Given: the elastic constant C11 and bulk modulus of 13 crystals of space group I-4, as calculated with MACE-MPA-0 in MACE 0.3.16.

| crystal | C11 (GPa) | bulk modulus (GPa) |
|---|---|---|
| Li2CdSiTe4 | 34.59 | 24.2 |
| Al4As3PO16 | 42.29 | 22.8 |
| CaCu2PbSe4 | 47.77 | 41.6 |
| Sc2CuAgS4 | 64.14 | 58.9 |
| AlGaAg2S4 | 74.89 | 58.1 |
| CdCuAgSiS4 | 83.92 | 60.6 |
| Al5Sb4As | 84.92 | 55.1 |
| RbLaAu4O8 | 116.03 | 88.3 |
| SiGe5N8 | 268.54 | 187.4 |
| TiSi5N8 | 306.36 | 227.5 |
| HfGe2SnO8 | 388.79 | 197.1 |
| HfSi2SnO8 | 413.28 | 214.9 |
| ScTaSi2O8 | 424.68 | 212.5 |

Where the elastic constant C11 is higher, the bulk modulus tends to be higher as well. Al5Sb4As and Sc2CuAgS4 go against it. Although the elastic constant C11 of Al5Sb4As (84.92 GPa) is higher than that of Sc2CuAgS4 (64.14 GPa), its bulk modulus (55.1 GPa) is lower than the 58.9 GPa of Sc2CuAgS4. Compare ScTaSi2O8 with TiSi5N8 as well. The elastic constant C11 of ScTaSi2O8 is higher (424.68 GPa versus 306.36 GPa), while its bulk modulus is lower (212.5 GPa versus 227.5 GPa), which is another exception. The mean elastic constant C11 is 277.01 GPa among the 5 crystals that contain oxygen and 120.64 GPa among the rest.